# Poisson's ratio, Young's modulus and Debye temperature of crystals of space group F-43m

For 20 crystals of space group F-43m, the table gives Poisson's ratio, Young's modulus and Debye temperature as calculated with PET-OMat-S in UPET.

| crystal | Poisson's ratio | Young's modulus (GPa) | elastic Debye temperature (K) |
|---|---|---|---|
| SrCaTaAlO6 | 0.258 | 250.81 | 589 |
| FeNi4GeO8 | 0.335 | 163.56 | 506 |
| TiNi4Mo | 0.298 | 238.20 | 473 |
| AlCo4W | 0.310 | 253.13 | 444 |
| ZrInFeCo | 0.254 | 210.45 | 414 |
| SrTiCuH6 | 0.322 | 58.35 | 384 |
| Li2ZnGe | 0.225 | 83.01 | 378 |
| CaMgCo4S8 | 0.346 | 81.71 | 366 |
| Li2AlPd | 0.310 | 75.77 | 356 |
| TaReW2 | 0.293 | 352.73 | 354 |
| ScAlCdCu | 0.315 | 88.62 | 307 |
| CaZnCr4S8 | 0.382 | 53.69 | 296 |
| LiMgPdSn | 0.306 | 85.02 | 296 |
| FeMo4S8 | 0.369 | 68.83 | 289 |
| ZnCr4NiSe8 | 0.322 | 74.86 | 274 |
| LiMgPtSn | 0.317 | 91.77 | 264 |
| RbKLiInCl6 | 0.288 | 27.65 | 216 |
| ErYCdAg | 0.311 | 68.38 | 207 |
| ZrHfNb4 | 0.429 | 57.98 | 189 |
| YMgCdAu | 0.366 | 53.96 | 188 |

The Debye temperature and the Young's modulus tend to rise together: a crystal whose Debye temperature is higher usually has a higher Young's modulus. Against the trend, the Young's modulus of SrTiCuH6 (58.35 GPa) is lower than that of LiMgPtSn (91.77 GPa), even though the Debye temperature of SrTiCuH6 is higher, 384 K against 264 K. The Debye temperature hardly separates Li2AlPd (356 K) from TaReW2 (354 K). Their Young's modulus, however, does: 75.77 GPa for Li2AlPd and 352.73 GPa for TaReW2.